The following table gives elastic constant C44, elastic constant C11 and electronic permittivity for 19 crystals that contain oxygen. Each value is a calculated one. The method is PBEsol, and the program is VASP.

```
crystal	structure	C44 (GPa)	C11 (GPa)	electronic relative permittivity
Cs3AgO	P6_3/mmc	2	15	5.45
Cs3TaO8	I-42m	8	65	2.98
YAuO2	R-3m	9	177	5.70
Na2O	antifluorite	26	107	3.24
HfO2	P4_2/nmc	30	402	5.13
LiRhO2	R-3m	35	261	7.45
Li8SnO6	P6_3cm	53	126	3.25
Li2ZrWO6	P4/m	55	216	5.67
VGa3O7	R3m	57	194	4.18
YInO3	R32	60	261	4.48
MgZrB2O6	R-3	67	306	3.65
YTaSiGeO8	I-4m2	76	371	4.32
BaLi2Ta2O7	I4/mmm	82	353	4.85
HfGeO4	I4_1/amd	92	385	4.31
Sr2ZrHfO6	P4/m	94	254	4.56
TiO2	Fd-3m	99	181	3.23
SiCO4	I4_1md	113	275	3.07
AlGaO3	R3m	114	362	3.81
BaSr2Ti3O9	P-3m1	114	340	6.50
```

We find no clear link between the elastic constant C11 and the electronic permittivity here. The electronic permittivity ranges from 2.98 for Cs3TaO8 to 7.45 for LiRhO2.